Computed work function, mean nearest-neighbour distance and surface energy of films that contain iodine

We calculated the work function, mean nearest-neighbour distance and surface energy of 7 films that contain iodine with PBE in VASP. The table gives the values.

| crystal | crystal structure | film | work function (eV) | mean nearest-neighbour distance (Å) | surface energy (J/m²) |
|---|---|---|---|---|---|
| LiNiIO6(11-20) | P312 | 5.0 Å | 6.9 | 1.832 | 1.19 |
| ScCu2IN2(100) | I-4m2 | 8.1 Å | 5.0 | 2.136 | 0.53 |
| Ni2PI(100) | Pmn2_1 | 7.0 Å | 4.4 | 2.258 | 0.08 |
| Zn2As3I(001) | C2/c | 7.7 Å | 4.7 | 2.499 | 0.63 |
| Hg2As3I(001) | C2/c | 12.5 Å | 4.4 | 2.601 | 0.42 |
| AgBiAsI(11-20) | P3m1 | 6.4 Å | 4.8 | 2.749 | 0.31 |
| SrLaI4(001) | C2/c | 9.3 Å | 2.5 | 3.267 | 0.28 |

Crystals with a higher surface energy mostly had a larger work function as well. Against this tendency, Zn2As3I(001) had a higher surface energy than ScCu2IN2(100) (0.63 J/m² against 0.53 J/m²) but a work function that was smaller (4.7 eV against 5.0 eV). The work function ranged from 2.5 eV for SrLaI4(001) to 6.9 eV for LiNiIO6(11-20), so these two crystals had the smallest and the largest work function in the set.